The table below lists the effective hole mass and minimum direct gap of 14 crystals that contain potassium, as calculated with mBJ in VASP. The geometries were not optimized anew: they had been relaxed beforehand with PBEsol. The mean atomic mass in the table is not a result of the calculations. It follows directly from the chemical formula.

```
crystal                   hole mass (mₑ)  minimum direct gap (eV)  mean atomic mass (u)
KBe2BO3F2 (R32)                     3.88                    10.14                  17.1
K3Ca2Cl7 (I4/mmm)                   3.71                     6.80                  37.1
KMgH3 (cubic perovskite)            1.12                     6.51                  13.3
KYHf2O6 (Amm2)                      1.97                     6.02                  58.1
KHf2BiO6 (Amm2)                     2.10                     5.16                  70.1
KScHf2O6 (Amm2)                     2.10                     4.92                  53.7
KLaHf2O6 (Amm2)                     1.71                     3.85                  63.1
K2GaInSe4 (I-42m)                   0.96                     3.08                  72.3
KTlO (C2/m)                         1.58                     2.73                  86.5
K2SnSe3 (P-1)                       1.21                     2.65                  72.3
K2Ag2TeSe (P4mm)                    0.69                     1.96                  83.4
K3LiGe4 (Pnma)                      1.56                     1.85                  51.8
K2Sn2Se5 (C2/c)                     1.01                     1.77                  78.9
K3Na3Au6As4 (Cm)                    0.30                     0.98                 104.2
```

A general tendency may be observed here: the larger the effective hole mass, the larger, as a rule, the minimum direct gap. Consider, as a counterexample, KLaHf2O6 and KMgH3. The effective hole mass is 1.71 mₑ for KLaHf2O6 and 1.12 mₑ for KMgH3, whereas the minimum direct gap is 3.85 eV and 6.51 eV, so the minimum direct gap of KLaHf2O6 is smaller despite its larger effective hole mass. Consider, too, K3LiGe4 and K2GaInSe4. Here K3LiGe4 has the larger effective hole mass, 1.56 mₑ against 0.96 mₑ, while its minimum direct gap of 1.85 eV is smaller than that of K2GaInSe4 (3.08 eV). Among these crystals, KBe2BO3F2 has the largest effective hole mass and K3Na3Au6As4 the smallest.